**Calculated formation energy and volume per atom of crystals of space group P3m1 that contain chlorine**

For 10 crystals of space group P3m1 that contain chlorine we computed the formation energy and volume per atom at the rev-vdW-DF2 level in VASP. The results are given in the following table.

```json
[
  {"crystal": "PdBrCl", "formation energy (eV/atom)": -0.3783, "volume per atom (Å³)": 22.3},
  {"crystal": "RuBiCl", "formation energy (eV/atom)": 0.0857, "volume per atom (Å³)": 23.2},
  {"crystal": "NbBiCl", "formation energy (eV/atom)": -0.5122, "volume per atom (Å³)": 23.4},
  {"crystal": "ScAuAsCl", "formation energy (eV/atom)": -0.7138, "volume per atom (Å³)": 24.9},
  {"crystal": "CdPbPCl", "formation energy (eV/atom)": -0.2108, "volume per atom (Å³)": 25.4},
  {"crystal": "AlAuAsCl", "formation energy (eV/atom)": -0.1145, "volume per atom (Å³)": 27.1},
  {"crystal": "CdPbAsCl", "formation energy (eV/atom)": -0.2194, "volume per atom (Å³)": 27.5},
  {"crystal": "CdSiSbCl", "formation energy (eV/atom)": 0.0107, "volume per atom (Å³)": 28.5},
  {"crystal": "CdPb2Cl6", "formation energy (eV/atom)": -1.2248, "volume per atom (Å³)": 28.6},
  {"crystal": "CdPbSbCl", "formation energy (eV/atom)": -0.1663, "volume per atom (Å³)": 30.8}
]
```

In this table there is no clear relation between the formation energy and the volume per atom. For the formation energy, the range runs from -1.2248 eV/atom for CdPb2Cl6 up to 0.0857 eV/atom for RuBiCl. We can follow one group of the periodic table in the series CdPbPCl -0.2108 eV/atom, CdPbAsCl -0.2194 eV/atom, CdPbSbCl -0.1663 eV/atom. The formation energy shows no steady trend along it.